**Computed maximum atomic spin moment and gap between filled and empty levels in point defects in crystals that contain silicon**

All maximum atomic spin moment and gap between filled and empty levels values in the following table come from PBEsol+D3 calculations in SIESTA. The table covers 10 point defects in crystals that contain silicon. For the structures themselves I relied on a prior relaxation with PBEsol.

```
crystal,crystal structure,defect,max. spin moment of an atom (μB),gap between filled and empty levels (eV)
SiGe5N8,Pm,"C-doped, cell of 28 atoms",0.7,0.40
Si2SnO6,C2/c,"Si vacancy, cell of 35 atoms",1.2,0.28
Si3N4,P6_3/m,"close pair of C dopants, cell of 28 atoms",0.7,0.26
Si3Ge3N8,Cc,"O-doped, cell of 28 atoms",0.4,0.16
Ba2SiO4,Pnma,"La-doped, cell of 28 atoms",0.5,0.08
MgSiP2,I-42d,"P vacancy, cell of 31 atoms",0.2,0.00
SiCO4,P2_1,"B-doped, cell of 24 atoms",0.2,0.00
ZnSiO3,R32,"Zn vacancy, cell of 39 atoms",0.2,0.00
Mg2SiGeN4,P2_1,"B-doped, cell of 32 atoms",0.2,0.00
Si5GeN8,I-4,"Si vacancy (site 2 of 2), cell of 27 atoms",0.5,0.00
```

A larger maximum atomic spin moment tends to come with a larger gap between filled and empty levels here, although the pattern is not strict. Among the exceptions I count the Si vacancy in Si5GeN8 and O-doped Si3Ge3N8. Here the crystal with the larger maximum atomic spin moment, the Si vacancy in Si5GeN8 (0.5 μB against 0.4 μB), has the smaller gap between filled and empty levels (0.00 eV against 0.16 eV).